## Calculated formation energy and mean nearest-neighbour distance of crystals of space group P-62m

Listed are 14 crystals of space group P-62m with their formation energy and mean nearest-neighbour distance, all computed at the PBEsol level in Quantum ESPRESSO.

| crystal | formation energy (eV/atom) | mean nearest-neighbour distance (Å) |
|---|---|---|
| FeRhGe | -0.23 | 2.459 |
| CaAlCd | -0.24 | 2.927 |
| RuMoP | -0.30 | 2.404 |
| TiWGe | -0.31 | 2.583 |
| TiMoGe | -0.46 | 2.576 |
| Zr6SiSnB | -0.59 | 2.710 |
| TaW2N3 | -0.66 | 2.191 |
| Al2Ir | -0.75 | 2.569 |
| V3Cu2TeS6 | -0.78 | 2.304 |
| V3Au2TeS6 | -0.79 | 2.353 |
| V3Ag2TeS6 | -0.83 | 2.372 |
| TiCoSi | -0.85 | 2.389 |
| Ta5VN6 | -1.34 | 2.036 |
| CaCd5O6 | -1.36 | 2.225 |

The formation energy is highest for FeRhGe and lowest for CaCd5O6, at -0.23 eV/atom and -1.36 eV/atom. As a rule, the formation energy is higher where the mean nearest-neighbour distance is larger. The tendency fails for TiCoSi compared with TaW2N3: mean nearest-neighbour distance 2.389 Å against 2.191 Å, yet formation energy -0.85 eV/atom against -0.66 eV/atom, so its formation energy is lower despite its larger mean nearest-neighbour distance. Another exception concerns Zr6SiSnB, whose mean nearest-neighbour distance of 2.710 Å is larger than the 2.459 Å of FeRhGe, but whose formation energy of -0.59 eV/atom is lower than the -0.23 eV/atom of FeRhGe. Averaged over the 3 crystals that contain germanium, the formation energy is -0.33 eV/atom. Over the others it is -0.77 eV/atom.